### On the maximum shift of a host atom and outward shift of the neighbours of point defects in crystals that contain gallium

This table holds calculated maximum shift of a host atom and outward shift of the neighbours for 8 point defects in crystals that contain gallium, obtained with PBE in the unnamed plane-wave code.

| crystal | crystal structure | defect | max. shift of a host atom (Å) | mean outward shift of neighbours (Å) |
|---|---|---|---|---|
| InGaZnO4 | R3m | O vacancy (next to 1 Ga), +0.8% biaxial strain in the (0001) plane, cell of 27 atoms | 0.14 | 0.1 |
| GaInCuO4 | R3m | O vacancy (next to 1 Ga), cell of 27 atoms | 0.45 | 0.3 |
| Sc2GaInO6 | R3 | In-on-Sc antisite (site 1 of 2), cell of 40 atoms | 0.07 | 0.0 |
| TiGaCl6 | – | Cl-on-Ga antisite, sheet, cell of 32 atoms | 0.56 | 0.4 |
| GaSe | – | Se-on-Ga antisite, sheet, cell of 64 atoms | 0.58 | 0.2 |
| Al4GaAs4P | R3m | Ga-on-P antisite, cell of 40 atoms | 0.13 | 0.1 |
| Ga3As2P | P3m1 | Ga-on-As antisite (site 1 of 2), +0.5% biaxial strain in the (0001) plane, cell of 24 atoms | 0.05 | 0.0 |
| YScGaN3 | P3m1 | Y-on-Ga antisite, cell of 24 atoms | 0.10 | 0.1 |

On the whole, the maximum shift of a host atom rose with the outward shift of the neighbours, though not in every case. One exception was the O vacancy in GaInCuO4: its outward shift of the neighbours was larger than that of the Se-on-Ga antisite in GaSe (0.3 Å against 0.2 Å), yet its maximum shift of a host atom was smaller (0.45 Å against 0.58 Å).